## Notes on densities of states near the Fermi level in crystals of two elements

Calculated densities of states near the Fermi level for 15 crystals of two elements (LDA, FLEUR MaX-R8.1). These calculations use geometries relaxed earlier with PBEsol. Mean atomic mass comes straight from the formula, not from the calculations.

```
crystal           mean atomic mass (u)  DOS within 0.2 eV of the Fermi level (states/eV per atom)
LuBi (rock salt)                   192                                                       0.15
Al3Ru2 (I4/mmm)                     57                                                       0.28
LiAg (CsCl type)                    57                                                       0.29
Al3Ir (C2/m)                        68                                                       0.31
AuSn (NiAs type)                   158                                                       0.32
TiSi2 (Fddd)                        35                                                       0.37
Al4Cu (Immm)                        34                                                       0.40
AuSn (R-3m)                        158                                                       0.43
CoSi (NiAs type)                    44                                                       0.49
TaRu (P4/mmm)                      141                                                       0.99
NbAg (NiAs type)                   100                                                       1.12
IrMo3 (Pm-3n)                      120                                                       1.17
TiCu (Pnma)                         56                                                       1.22
CrNi4 (I4/m)                        57                                                       1.22
CuRu (WC type)                      82                                                       1.23
```

The density of states near the Fermi level does not follow the mean atomic mass in any obvious way across these crystals. Of all entries, CuRu shows the highest density of states near the Fermi level (1.23 states/eV per atom) and LuBi the lowest (0.15 states/eV per atom).